## A look at films that contain tin through their band gap, electron affinity and ionisation energy

For 12 films that contain tin, we calculated the band gap, electron affinity and ionisation energy with HSE06, using VASP. The results are collected in the table that follows. The atomic positions and cell shapes come from an earlier relaxation with PBE, a different method from the one used for the values themselves.

| crystal | crystal structure | film | band gap (eV) | electron affinity (eV) | ionisation energy (eV) |
|---|---|---|---|---|---|
| Sn2Pb3S5(010) | C2/m | 4.2 Å | 2.3 | 3.026 | 5.29 |
| SnPbSe2(100) | P4/nmm | 4.3 Å | 1.9 | 3.261 | 5.13 |
| Si2Sn(11-20) | P-3m1 | 8.3 Å, H-capped | 1.9 | 3.268 | 5.13 |
| Si3Ge2Sn(100) | Imm2 | 8.1 Å, H-capped | 1.6 | 3.327 | 4.89 |
| Sn4PbTe5(110) | I4/mmm | 9.7 Å | 0.8 | 3.718 | 4.50 |
| Ge2SnTe3(010) | Cm | 8.6 Å | 1.1 | 3.895 | 5.04 |
| ScSnSe2I(100) | I-4m2 | 9.0 Å | 2.1 | 4.082 | 6.16 |
| ZnSnSb2(110) | I-42d | 9.0 Å | 0.6 | 4.286 | 4.88 |
| Si3SnC4(11-20) | P3m1 | 8.1 Å | 0.9 | 4.456 | 5.40 |
| TiSnS4(110) | Imma | 7.6 Å | 1.4 | 5.330 | 6.73 |
| GeSnO4(100) | P-42_1m | 4.7 Å | 4.1 | 5.548 | 9.69 |
| SnO2(100) | rutile | 9.7 Å | 2.9 | 6.329 | 9.21 |

As a rule of thumb, the band gap follows the ionisation energy here. A crystal whose ionisation energy is higher mostly has a band gap that is larger. One exception is Si3SnC4(11-20). Its ionisation energy of 5.40 eV is higher than the 4.89 eV of Si3Ge2Sn(100), but its band gap, at 0.9 eV, is smaller than that of Si3Ge2Sn(100), at 1.6 eV.